Below are ionisation energy, electron affinity and minimum direct gap of 12 films with (110) faces. All values come from PBEsol calculations run in Quantum ESPRESSO. Geometries come from an earlier relaxation with PBE.

| crystal | crystal structure | film | ionisation energy (eV) | electron affinity (eV) | minimum direct gap (eV) |
|---|---|---|---|---|---|
| CsH(110) | CsCl type | 8.2 Å | 2.8 | 0.72 | 2.42 |
| C(110) | diamond | 11.4 Å, H-capped | 3.1 | 0.99 | 2.07 |
| Y2Si2O7(110) | C2/m | 16.3 Å | 6.4 | 2.14 | 4.21 |
| GaP(110) | zinc blende | 7.8 Å | 5.4 | 4.18 | 1.76 |
| Ta2O5(110) | Cmmm | 14.9 Å | 6.5 | 4.23 | 2.80 |
| InP(110) | zinc blende | 12.6 Å | 5.2 | 4.24 | 0.96 |
| BN(110) | zinc blende | 11.5 Å | 6.7 | 4.31 | 2.86 |
| LiAgF2(110) | I-42d | 9.2 Å | 6.3 | 4.48 | 1.79 |
| BSb(110) | zinc blende | 7.5 Å | 4.8 | 4.61 | 0.98 |
| AlP(110) | zinc blende | 17.5 Å | 5.7 | 4.62 | 1.50 |
| HgTe(110) | zinc blende | 11.8 Å | 5.0 | 4.64 | 0.32 |
| HgSe(110) | zinc blende | 6.7 Å | 5.4 | 4.76 | 0.61 |

The minimum direct gap spans 0.32 eV (HgTe(110)) to 4.21 eV (Y2Si2O7(110)). The electron affinity tends to fall as the minimum direct gap rises, with some exceptions. The comparison between BN(110) and C(110) breaks the pattern. The minimum direct gap is 2.86 eV for BN(110) and 2.07 eV for C(110), but the electron affinity of BN(110), 4.31 eV, is larger than the 0.99 eV found for C(110).